### Crystals of space group Pc and their calculated lattice parameter c, mean nearest-neighbour distance and formation energy

The following data cover 6 crystals of space group Pc. For each crystal they give the lattice parameter c, mean nearest-neighbour distance and formation energy, calculated with PET-MAD-S 1.6+D3(BJ) in UPET.

| crystal | c (Å) | mean nearest-neighbour distance (Å) | formation energy (eV/atom) |
|---|---|---|---|
| Ga2CuAgTe3Se | 8.42 | 2.50 | -0.333 |
| Mg2SiGeN4 | 5.36 | 1.85 | -1.134 |
| Mg2GeSnN4 | 5.68 | 1.96 | -0.684 |
| Sn2Se3S | 6.55 | 2.64 | -0.473 |
| TaNbP2 | 6.12 | 2.52 | -1.104 |
| Zn2SiGeN4 | 5.31 | 1.84 | -0.729 |

At 2.64 Å, the mean nearest-neighbour distance of Sn2Se3S is the largest in the set. At 1.84 Å, that of Zn2SiGeN4 is the smallest. In most cases, a larger lattice parameter c goes with a larger mean nearest-neighbour distance. A counterexample is found in Ga2CuAgTe3Se and Sn2Se3S. With 8.42 Å against 6.55 Å, Ga2CuAgTe3Se has the larger lattice parameter c. With 2.50 Å against 2.64 Å, its mean nearest-neighbour distance is still smaller than that of Sn2Se3S. Not every crystal considered here is known to be producible. Calculations of this type cannot decide that question, and some of the crystals exist only in theory.